Below are 19 crystals of space group C2/m that contain oxygen. For each, the table gives density and band gap, calculated with WC in SIESTA.

```
crystal     density (g/cm³)  band gap (eV)
SiSn3O8               6.303          0.773
LuAlO3                7.333          4.154
La4Y2O9               6.380          3.835
NaLiSc2O4             3.479          4.010
Hf3VO8                8.429          0.000
Cd2Ag3BiO6            7.425          0.000
ZnSiO3                4.944          2.918
AgNbO3                5.319          1.607
LiO                   2.100          2.464
TaAlO4                6.356          4.019
KNbO3                 3.807          3.387
Nb3VO8                5.585          0.000
NaSc2AuO4             5.603          2.400
Li5In3O4              4.110          0.000
Ti3VO8                4.382          0.000
Ba2LaTaO6             7.178          3.533
ZrHf4O10              9.974          3.545
Sc2O3                 3.847          3.746
Ca2Mn3O8              4.188          0.915
```

A similar density does not mean a similar band gap. SiSn3O8 and La4Y2O9 show this: 6.303 g/cm³ and 6.380 g/cm³, but 0.773 eV and 3.835 eV. Knowing the density of a crystal here does not help predict its band gap. Split the table in two. The 3 crystals that contain vanadium average 0.000 eV in band gap, the others 2.582 eV.